For 9 selenium-doped crystals, the density of states near the Fermi level, substitution energy and change in volume per atom given here come from PBEsol calculations run in GPAW 26.7.0.

```
crystal,crystal structure,defect,DOS within 0.4 eV of the Fermi level (states/eV per atom),substitution energy (eV),change in volume (%)
TiVRuC,P-3m1,"Se-doped, cell of 32 atoms",0.7,2.9,3.7
MoP,WC type,"Se-doped, cell of 36 atoms",0.4,1.4,0.8
BaIr2P2,I4/mmm,"Se-doped, cell of 25 atoms",0.4,0.9,1.2
LiFeP,P4/nmm,"Se-doped, cell of 24 atoms",0.5,0.4,1.0
CuS2,Pa-3,"Se-doped, cell of 24 atoms",0.5,0.2,1.2
CdGeAsP,R3m,"Se-doped, cell of 28 atoms",0.3,-0.9,0.5
In3AsP2,P-3m1,"Se-doped, cell of 24 atoms",0.4,-1.0,1.3
KTiPBr2,P-6m2,"Se-doped, cell of 35 atoms",0.3,-1.4,0.7
Y2AsBr3,P4/mmm,"Se-doped, cell of 24 atoms",0.2,-1.8,-0.1
```

Se-doped TiVRuC has the highest substitution energy in the table (2.9 eV), and Se-doped Y2AsBr3 has the lowest substitution energy (-1.8 eV). In general, the substitution energy is higher where the density of states near the Fermi level is higher.

Compare Se-doped CuS2 with Se-doped MoP: the density of states near the Fermi level is 0.5 states/eV per atom against 0.4 states/eV per atom, while the substitution energy is 0.2 eV against 1.4 eV, so the substitution energy of Se-doped CuS2 is lower despite its higher density of states near the Fermi level. For the 3 crystals that contain arsenic, the mean substitution energy comes to -1.2 eV, while the other crystals give 0.7 eV.

The defects are neutral, and their energies are for atoms exchanged with the pure elements.